### Calculated band gaps for crystals of three elements

Here we have 8 crystals of three elements, and the table gives their band gaps as we calculate them with sX-LDA in VASP. We don't relax the structures in these runs. That step uses PBEsol, a different method, and happens first. The mean atomic mass in the table doesn't come from the calculations. We get it straight from the formula.

```
crystal           mean atomic mass (u)  band gap (eV)
Lu2BiN (P4/nmm)                    143            0.0
La2BiN (P4/nmm)                    125            0.0
BaInP (P6_3/mmc)                    94            0.0
HfSnO4 (P2_1/m)                     60            4.3
Cd3BN3 (P4/mmm)                     56            0.0
ZrHfO4 (P2_1/m)                     56            5.8
HfTiO4 (P2_1/m)                     48            5.1
ZnSnF6 (R-3)                        37            6.9
```

Averaging the band gap over the 3 crystals that contain nitrogen gives 0.0 eV. Over the remaining crystals it gives 4.4 eV. Band gap and mean atomic mass tend to pull in opposite directions here: a larger band gap usually comes with a lower mean atomic mass. One exception shows up with HfSnO4 and Cd3BN3: HfSnO4 has the larger band gap (4.3 eV against 0.0 eV), and still its mean atomic mass is higher, 60 u against 56 u.